The table below lists the minimum direct gap, ionisation energy and electron affinity of 12 films with (100) faces, all calculated with HSE06@PBE in GPAW 26.7.0. All calculations start from structures that were relaxed with PBE in a previous step.

| crystal | crystal structure | film | minimum direct gap (eV) | ionisation energy (eV) | electron affinity (eV) |
|---|---|---|---|---|---|
| GaInP2(100) | Pmn2_1 | 8.1 Å | 2.4 | 5.859 | 3.475 |
| LaClO(100) | P4/nmm | 10.3 Å | 6.2 | 6.706 | 0.621 |
| Al3AsP2(100) | I-4m2 | 5.9 Å | 1.2 | 5.925 | 4.899 |
| InAlN2(100) | Pna2_1 | 11.5 Å | 2.1 | 6.094 | 4.113 |
| GaAlP2(100) | P-4m2 | 9.7 Å | 2.1 | 5.981 | 4.238 |
| AlGaO3(100) | C2/m | 11.8 Å | 4.7 | 8.184 | 3.446 |
| HfO2(100) | P4_2/nmc | 16.2 Å | 5.5 | 6.865 | 1.394 |
| Li3AgBrCl3(100) | I4mm | 12.9 Å | 4.9 | 6.910 | 2.844 |
| SnSiO4(100) | – | 9 Å, O at the surface | 3.6 | 8.779 | 5.192 |
| SiO2(100) | P4_12_12 | 5.1 Å | 7.6 | 9.889 | 2.357 |
| Al2GaP3(100) | I-4m2 | 3.9 Å | 3.1 | 6.397 | 3.380 |
| Al4N3F3(100) | C2 | 16.4 Å | 3.0 | 5.704 | 2.807 |

Crystals with a larger minimum direct gap tend to have a smaller electron affinity. Not every pair follows the trend. Compare AlGaO3(100) and Al4N3F3(100): the minimum direct gap is 4.7 eV for AlGaO3(100) and 3.0 eV for Al4N3F3(100), while the electron affinity is 3.446 eV and 2.807 eV, so here the electron affinity is larger for the crystal whose minimum direct gap is larger. Of all the crystals here, SiO2(100) has the largest minimum direct gap (7.6 eV), while Al3AsP2(100) has the smallest (1.2 eV). Grouping the crystals gives the following means for the minimum direct gap: 5.5 eV for the 5 that contain oxygen, and 2.7 eV for the remainder.